This table holds electron affinity and minimum direct gap for 12 films with (001) faces. The calculations used PBE as implemented in CP2K 2026.2. The structures were relaxed beforehand with PBEsol.

```
crystal,crystal structure,film,electron affinity (eV),minimum direct gap (eV)
ScAlO3(001),Pnma,7.4 Å,2.873,3.7
SiO2(001),P4_32_12,7.0 Å,4.622,3.5
SnF2(001),P4_12_12,6.2 Å,2.945,3.1
MgZnO2(001),–,"11 Å, Zn at the surface",3.039,2.9
SiGeO4(001),C2,6.3 Å,5.186,2.9
TiO2(001),C2/m,6.3 Å,4.383,2.8
ZrHfO4(001),P2_1,10.5 Å,1.429,2.4
Si(001),diamond,"5.4 Å, H-capped",3.306,2.1
TaNO(001),P2_1/c,7.7 Å,4.956,1.9
SnS2(001),Fd-3m,10.4 Å,5.135,0.9
AlGaCu2O4(001),Pnnm,4.4 Å,3.830,0.8
LiMgN(001),Pnma,10.0 Å,2.355,0.6
```

In minimum direct gap, LiMgN(001) sits at the bottom with 0.6 eV. ScAlO3(001) sits at the top with 3.7 eV. There is no clear trend between minimum direct gap and electron affinity among these crystals. The 8 crystals that contain oxygen have a mean minimum direct gap of 2.6 eV. For the others, the mean is 1.7 eV.